# Computed outward shift of the neighbours, gap between filled and empty levels and maximum shift of a host atom, germanium vacancies in crystals that contain nitrogen

For 10 germanium vacancies in crystals that contain nitrogen I calculated the outward shift of the neighbours, gap between filled and empty levels and maximum shift of a host atom with PBEsol, using GPAW. The results are in the table.

| crystal | crystal structure | defect | mean outward shift of neighbours (Å) | gap between filled and empty levels (eV) | max. shift of a host atom (Å) |
|---|---|---|---|---|---|
| SiGe5N8 | Pm | Ge vacancy (site 1 of 5), cell of 27 atoms | 0.0 | 0.00 | 0.2 |
| Si2GeN4 | Cc | Ge vacancy, cell of 27 atoms | 0.0 | 0.00 | 0.1 |
| Si3Ge3N8 | P-6 | Ge vacancy, cell of 27 atoms | 0.0 | 0.00 | 0.2 |
| Ge3N4 | I-43d | Ge vacancy, cell of 27 atoms | 0.0 | 0.00 | 0.1 |
| Ge2SiN4 | Imma | Ge vacancy (4-fold site), cell of 27 atoms | 0.3 | 0.00 | 0.4 |
| SiGeN2O | Cm | Ge vacancy, cell of 29 atoms | -0.1 | 0.10 | 0.5 |
| SiGe3Sn2N8 | Pm | Ge vacancy (site 3 of 3), cell of 27 atoms | 0.0 | 0.19 | 0.5 |
| SiGe3N4O2 | P1 | Ge vacancy (site 1 of 3), cell of 29 atoms | 0.1 | 0.34 | 0.2 |
| Ge3Sn3N8 | Imm2 | Ge vacancy (6-fold site), cell of 27 atoms | 0.5 | 0.81 | 0.9 |
| HfSiGe4N8 | C2/m | Ge vacancy (6-fold site), cell of 27 atoms | 0.4 | 1.23 | 0.8 |

Sorting by maximum shift of a host atom roughly sorts by gap between filled and empty levels too, since larger maximum shifts of a host atom tend to come with larger gaps between filled and empty levels. The Ge vacancy in Ge2SiN4 and the Ge vacancy in SiGe3N4O2 go against this. The Ge vacancy in Ge2SiN4 has the larger maximum shift of a host atom of the two, 0.4 Å compared with 0.2 Å, but its gap between filled and empty levels, 0.00 eV, is smaller than the 0.34 eV of the Ge vacancy in SiGe3N4O2.